This table holds calculated mean nearest-neighbour distance, Debye temperature and elastic constant C11 for 9 crystals of space group Pm-3m. The method was PBE, run in the unnamed code.

```
crystal   mean nearest-neighbour distance (Å)  elastic Debye temperature (K)  C11 (GPa)
Ti3InN4                                  2.19                         714.49      425.6
LiNi3C                                   2.03                         446.61      314.8
CaNi3C                                   2.14                         308.64      226.5
Lu3InS4                                  2.75                         247.29      194.8
MnSn3Te4                                 3.14                         217.07      114.1
CdSn3Te4                                 3.17                         200.14      104.6
SrSn3Te4                                 3.25                         200.70      101.1
GaCd3C                                   2.52                         159.25       70.7
Na3SI                                    2.88                         227.23       43.5
```

SrSn3Te4 has the largest mean nearest-neighbour distance in the table, at 3.25 Å. LiNi3C has the smallest mean nearest-neighbour distance, at 2.03 Å. Compare the mean nearest-neighbour distance with the Debye temperature. In most cases the crystal whose mean nearest-neighbour distance is larger has the lower Debye temperature. MnSn3Te4 and GaCd3C break the pattern. With 3.14 Å against 2.52 Å, MnSn3Te4 has the larger mean nearest-neighbour distance. Its Debye temperature of 217.07 K is higher than the 159.25 K of GaCd3C.